For each of the 18 point defects in crystals that contain arsenic below, the outward shift of the neighbours, defect formation energy and maximum shift of a host atom were calculated with PET-OMat-S, using UPET.

```
crystal	crystal structure	defect	mean outward shift of neighbours (Å)	defect formation energy (eV)	max. shift of a host atom (Å)
Al4As3P	R3m	Al vacancy (site 1 of 4), cell of 31 atoms	0.006	4.585	0.42
Al5As3P2	R3m	Al-on-P antisite (site 2 of 2), cell of 70 atoms	0.184	3.822	0.19
AlGaInAs3	P3m1	Al vacancy, cell of 23 atoms	-0.109	3.432	0.28
Al2SbAs	C222	Sb vacancy (site 1 of 2), cell of 23 atoms	-0.130	3.154	0.68
Al3AsP2	P3m1	As-on-Al antisite (next to 1 As and 3 P), −1.2% biaxial strain in the (0001) plane, cell of 24 atoms	0.119	2.441	0.17
Ga2In4As3P3	Cm	As vacancy (next to 3 Ga and 1 In), cell of 35 atoms	0.009	2.435	0.78
AlGa2InAs4	Pm	As vacancy (next to 3 Ga and 1 In), cell of 31 atoms	-0.160	2.292	0.95
GaAs	Cmc2_1	Ga vacancy, +1% biaxial strain in the (10-10) plane, cell of 31 atoms	-0.243	2.262	0.25
In2AsP	P-4m2	In-on-As antisite, cell of 32 atoms	0.128	2.099	0.18
InAs	zinc blende	As-on-In antisite, cell of 32 atoms	-0.041	1.852	0.04
In3SbAs2	P3m1	Sb vacancy, cell of 23 atoms	-0.216	1.724	0.41
GaInSbAs	P3m1	Ga-on-Sb antisite, cell of 36 atoms	-0.163	1.168	0.18
AlBAs2	P-4m2	B vacancy, cell of 31 atoms	-0.025	0.912	0.16
Al3InSbAs2P	Amm2	In-on-Al antisite (next to 2 As, 2 P and 2 Sb), cell of 32 atoms	0.157	0.809	0.21
Ni2AsP	C2/m	As vacancy, cell of 31 atoms	0.123	0.804	0.16
In4SbAs3	Cm	Sb-on-As antisite (site 2 of 4), cell of 32 atoms	0.119	0.334	0.15
Al2GaSbAs2	P3m1	Ga-on-Al antisite (next to 1 As and 3 Sb), cell of 24 atoms	-0.001	0.061	0.02
Al2Ga2AsP3	Amm2	P-on-As antisite, cell of 32 atoms	-0.064	-0.291	0.07
```

The defect formation energy ranges from -0.291 eV for the P-on-As antisite in Al2Ga2AsP3 to 4.585 eV for the Al vacancy in Al4As3P. There is a broad tendency for the defect formation energy and the maximum shift of a host atom to rise together, with some exceptions.

The As-on-Al antisite in Al3AsP2 does not follow this pattern: its defect formation energy is higher than that of the Sb vacancy in In3SbAs2 (2.441 eV against 1.724 eV), yet its maximum shift of a host atom is smaller (0.17 Å against 0.41 Å). Although the defect formation energy is nearly equal for the As vacancy in AlGa2InAs4 and the Ga vacancy in GaAs (2.292 eV against 2.262 eV), their maximum shift of a host atom differs markedly: 0.95 Å against 0.25 Å. The energies listed are for neutral defects, and the atoms removed or added are exchanged with the pure elements.